The elastic constant C11, elastic constant C13 and mean nearest-neighbour distance below are computed values. We got them with SevenNet-l3i5 in SevenNet, for 10 crystals of space group I4/mmm.

| crystal | C11 (GPa) | C13 (GPa) | mean nearest-neighbour distance (Å) |
|---|---|---|---|
| Na2PbO2 | 60 | 11 | 2.2502 |
| In4Ni | 61 | 37 | 2.8965 |
| AlNi2Se2 | 38 | 47 | 2.5230 |
| Sr2Ti2P2OF2 | 164 | 48 | 2.3780 |
| HfH2 | 238 | 117 | 2.0497 |
| Au | 111 | 122 | 2.8737 |
| TiTa2V2C5 | 533 | 129 | 2.1163 |
| ZnGa2Ir2 | 94 | 141 | 2.6296 |
| FeCo2Ni | 262 | 152 | 2.4495 |
| AlNi2 | 247 | 193 | 2.4521 |

Which crystal has the highest elastic constant C11? That's TiTa2V2C5, at 533 GPa. The lowest belongs to AlNi2Se2, at 38 GPa. Put the elastic constant C13 next to the elastic constant C11. Mostly, when one goes up, so does the other. The trend isn't perfect. Compare ZnGa2Ir2 with HfH2. Elastic constant C13: 141 GPa and 117 GPa. Elastic constant C11: 94 GPa and 238 GPa. So ZnGa2Ir2 has the higher elastic constant C13, but its elastic constant C11 is lower.